For 7 crystals of space group Cmc2_1, I computed the mean nearest-neighbour distance, formation energy and density with MACE at the MACE-MPA-0+D3(BJ) level, and the results are collected in the following table. I obtained the mean atomic mass from the formula, not from the calculations.

<table>
<tr><th>crystal</th><th>mean nearest-neighbour distance (Å)</th><th>formation energy (eV/atom)</th><th>density (g/cm³)</th><th>mean atomic mass (u)</th></tr>
<tr><td>HfSiO4</td><td>1.681</td><td>-3.146</td><td>3.216</td><td>45.1</td></tr>
<tr><td>Cs2S3</td><td>2.631</td><td>-0.972</td><td>3.500</td><td>72.4</td></tr>
<tr><td>Zn2CdS3</td><td>2.367</td><td>-0.805</td><td>4.424</td><td>56.6</td></tr>
<tr><td>Ga3AsP2</td><td>2.376</td><td>-0.378</td><td>4.521</td><td>57.7</td></tr>
<tr><td>Zn2CdSe3</td><td>2.491</td><td>-0.649</td><td>5.379</td><td>80.0</td></tr>
<tr><td>Zn2CdTe3</td><td>2.681</td><td>-0.373</td><td>5.646</td><td>104.3</td></tr>
<tr><td>Zn2CdO3</td><td>2.022</td><td>-1.436</td><td>5.999</td><td>48.5</td></tr>
</table>

Crystals with a higher mean atomic mass mostly have a larger mean nearest-neighbour distance as well. Zn2CdSe3 does not fit this tendency: its mean atomic mass is higher than that of Cs2S3 (80.0 u against 72.4 u), yet its mean nearest-neighbour distance is smaller (2.491 Å against 2.631 Å). The mean nearest-neighbour distance is largest for Zn2CdTe3 and smallest for HfSiO4, with values of 2.681 Å and 1.681 Å.